Refractive index and minimum direct gap in crystals that contain germanium, calculated values

r2SCAN+D3(BJ) calculations in the unnamed code supply the refractive index and minimum direct gap for the 8 crystals that contain germanium of this table.

```
crystal           long-wavelength refractive index  minimum direct gap (eV)
HfGeO4 (P6_3mc)                                1.5                     5.20
GeO2 (P6_222)                                  1.6                     4.14
GeO2 (P3_121)                                  1.7                     4.29
Ba2GeO4 (I4/mmm)                               2.0                     3.66
Ba2SiGeN4 (I-4)                                2.4                     3.02
GeN2 (Pa-3)                                    2.6                     3.54
GeSe2 (I-42d)                                  2.6                     2.21
GeC (P3m1)                                     2.7                     3.62
```

The refractive index ranges from 1.5 for HfGeO4 to 2.7 for GeC. Crystals with a higher refractive index tend to have a smaller minimum direct gap, though not in every case. GeC has a higher refractive index than Ba2SiGeN4 (2.7 against 2.4). Its minimum direct gap, at 3.62 eV, is nevertheless larger than the 3.02 eV of Ba2SiGeN4. For the 4 crystals that contain oxygen, the mean refractive index comes to 1.7. For the others it comes to 2.6.